Computed mean nearest-neighbour distance and formation energy: crystals that contain niobium

The mean nearest-neighbour distance and formation energy of 10 crystals that contain niobium in this table come from PET-OMAD-S calculations in UPET 0.3.1.

| crystal | mean nearest-neighbour distance (Å) | formation energy (eV/atom) |
|---|---|---|
| YNb (CsCl type) | 3.077 | 0.557 |
| Zr2TiNbSi4 (Pm) | 2.532 | -0.888 |
| NbWCN (P-6m2) | 2.081 | -0.432 |
| Nb2Si4Ge3C3 (P3m1) | 2.118 | 0.179 |
| NbGe2 (Fddd) | 2.635 | -0.445 |
| HfNb3Si4 (Pmmm) | 2.596 | -0.441 |
| Nb2Se3 (P2_1/m) | 2.567 | -0.904 |
| NbVIr6 (Fm-3m) | 2.714 | -0.528 |
| Hf2NbN2 (R3m) | 2.221 | -1.490 |
| Zr3Nb3C4 (P3m1) | 2.205 | -0.588 |

The largest mean nearest-neighbour distance belongs to YNb (3.077 Å), the smallest to NbWCN (2.081 Å). The formation energy does not follow the mean nearest-neighbour distance in any clear way here.